Bulk modulus, transverse speed of sound and formation energy of crystals that contain silver

Below are bulk modulus, transverse speed of sound and formation energy for 12 crystals that contain silver. All values come from SevenNet-0 calculations run in SevenNet 0.13.0.

```
crystal       structure  bulk modulus (GPa)  transverse speed of sound (km/s)  formation energy (eV/atom)
MgAg               R-3m                54.1                              1.72                     −0.1449
Ag2HgGeSe2S2       Fmm2                45.1                              1.31                     −0.2198
Cu3Ag9Sn4            Pm                80.4                              1.11                      0.0053
LiAgO            I4/mmm                49.5                              2.03                     −1.0355
Ti2CuAg            P3m1               109.0                              1.58                     −0.0231
ZnNiAg            P-62m               114.4                              1.41                      0.0233
LiAgO            P4/mmm                76.5                              2.46                     −0.9361
YAgSO               R3m                72.6                              1.77                     −1.7173
Li7AgO4              Cm                64.7                              3.41                     −1.5408
Na3Li4AgS4        P-43m                37.7                              2.26                     −1.0247
ZnGaAgSe3            Cm                48.9                              1.65                     −0.5291
Ag6AuPd          P4/mmm               101.0                              1.27                     −0.0524
```

Formation energy and transverse speed of sound mostly change in opposite directions, with higher formation energies going along with lower transverse speeds of sound. The trend does not always hold. LiAgO (P4/mmm) has a higher formation energy than YAgSO (−0.9361 eV/atom against −1.7173 eV/atom), yet its transverse speed of sound is higher: 2.46 km/s compared with 1.77 km/s. The tendency likewise fails for Ti2CuAg and Ag2HgGeSe2S2. With −0.0231 eV/atom against −0.2198 eV/atom, Ti2CuAg has the higher formation energy, while its transverse speed of sound (1.58 km/s) is higher than that of Ag2HgGeSe2S2 (1.31 km/s). ZnNiAg and YAgSO mark the two ends of the range in formation energy, with 0.0233 eV/atom and −1.7173 eV/atom.